### Crystals that contain manganese and their calculated maximum atomic spin moment and minimum direct gap

Table 1 gives calculated values of maximum atomic spin moment and minimum direct gap for 7 crystals that contain manganese. The calculations used LAK and were run in VASP. The geometries used here come from an earlier relaxation with PBEsol. The mean atomic mass is included for reference. It is obtained from the formula rather than computed.

| crystal | structure | max. spin moment of an atom (μB) | minimum direct gap (eV) | mean atomic mass (u) |
|---|---|---|---|---|
| Mn2TeSe | P-6m2 | 4.2 | 1.1 | 79.1 |
| SrMn2As2 | P-3m1 | 4.0 | 1.3 | 69.5 |
| Mn4ZnCdO8 | F222 | 3.7 | 1.5 | 37.5 |
| MnGa2O4 | spinel | 4.5 | 2.0 | 36.9 |
| Mn3O4 | Fdd2 | 4.3 | 1.2 | 32.7 |
| MnO2 | Pnnm | 2.8 | 0.6 | 29.0 |
| MnCO3 | R-3c | 4.6 | 3.5 | 23.0 |

MnCO3 shows the largest maximum atomic spin moment in the table, with 4.6 μB. MnO2 lies at the other end, with 2.8 μB. In most cases, a larger maximum atomic spin moment goes with a larger minimum direct gap. A counterexample is found in Mn2TeSe and Mn4ZnCdO8. With 4.2 μB against 3.7 μB, Mn2TeSe has the larger maximum atomic spin moment. With 1.1 eV against 1.5 eV, its minimum direct gap is still smaller than that of Mn4ZnCdO8.